Below are the volume per atom, Poisson's ratio and transverse speed of sound of 16 crystals of four elements, each obtained from a PET-OMat-S calculation in UPET. Calculations of this kind say nothing about synthesis. Some of the crystals listed exist only on paper.

```
crystal              volume per atom (Å³)  Poisson's ratio  transverse speed of sound (km/s)
CdPbSeS (Cm)                        30.43           0.3781                             1.011
YMgAuSn (F-43m)                     22.92           0.3975                             1.370
NiCuSnBi (P3m1)                     19.48           0.3151                             1.913
TaPb2BiO6 (C2/m)                    15.44           0.3500                             2.013
SiGePbC (R3m)                       20.45           0.2781                             2.382
Al4NiCu2Pt (Pmm2)                   13.37           0.3611                             2.387
Co2Pt2SiGe3 (Pm)                    14.68           0.3053                             2.547
ZnCo4CuS8 (F-43m)                   15.59           0.3331                             2.840
Ti4CoNiCu2 (P4mm)                   13.88           0.3058                             3.053
Fe2Co2Ni3Pd (Pmm2)                  11.61           0.1852                             3.063
TaNbAsP (Cm)                        16.88           0.2657                             3.278
HfCo6Si3Ge3 (P-6m2)                 12.56           0.2536                             3.589
HfTi2MoSi4 (Pm)                     15.22           0.2645                             3.683
Si4GePb2C5 (Cm)                     14.39           0.2236                             3.720
LaAl2FeO6 (Fm-3m)                   10.54           0.2896                             3.953
AlGaInN3 (P6_3mc)                   12.75           0.2626                             3.958
```

Of all entries, YMgAuSn shows the highest Poisson's ratio (0.3975) and Fe2Co2Ni3Pd the lowest Poisson's ratio (0.1852). In most cases, the transverse speed of sound is lower where the Poisson's ratio is higher. LaAl2FeO6 runs against this: its Poisson's ratio is higher than that of Fe2Co2Ni3Pd (0.2896 against 0.1852), yet its transverse speed of sound is higher (3.953 km/s against 3.063 km/s). Al4NiCu2Pt and NiCuSnBi also go against the tendency. The Poisson's ratio of Al4NiCu2Pt is higher (0.3611 vs. 0.3151), but its transverse speed of sound (2.387 km/s) is higher than that of NiCuSnBi (1.913 km/s).